**Computed distance to the site's neighbours and change in volume per atom for a set of point defects in crystals that contain phosphorus**

For 14 point defects in crystals that contain phosphorus, the distance to the site's neighbours and change in volume per atom were calculated with PBEsol, using GPAW. The results are gathered in the table below.

| crystal | crystal structure | defect | mean distance to neighbours (Å) | change in volume (%) |
|---|---|---|---|---|
| LiFeP | P4/nmm | Ni-doped, cell of 24 atoms | 2.2431 | -0.11 |
| TaP | I4_1md | 10% Nb | 2.5179 | -0.01 |
| In4As3P | R3m | C-doped, cell of 32 atoms | 2.2201 | -3.59 |
| TaNbAsP | Imm2 | 20% Sn | 2.6988 | 2.03 |
| BeSiP2 | R3m | 25% B | 2.0461 | -5.16 |
| Al2AsP | R3m | 14.3% Ge, −1.2% biaxial strain in the (0001) plane | 2.4328 | 0.77 |
| AlGa4P5 | R3m | As-doped, cell of 30 atoms | 2.4381 | 0.77 |
| AlBP2 | R3m | Ge-doped, cell of 28 atoms | 2.4221 | 3.68 |
| Zn3P2S8 | P-4n2 | Al-doped, cell of 26 atoms | 2.2792 | -0.31 |
| InB3P4 | P-4m2 | 12.5% Se | 2.1627 | 2.37 |
| NbP | WC type | 25% Cr, +1.5% biaxial strain in the (0001) plane | 2.4591 | -3.61 |
| Al3AsP2 | C222 | 25% Se | 2.5325 | 1.33 |
| LiZnP | half-Heusler | Mg-doped, cell of 48 atoms | 2.4986 | 1.09 |
| B2PN | P3m1 | 25% Ge | 1.9685 | 1.32 |

The distance to the site's neighbours of TaNbAsP with 20% Sn, 2.6988 Å, is the largest in the table, while that of B2PN with 25% Ge, 1.9685 Å, is the smallest. Knowing the distance to the site's neighbours of a crystal here tells us little about its change in volume per atom. The mean distance to the site's neighbours is 2.1844 Å for the 3 crystals that contain boron, and 2.3969 Å for those that do not.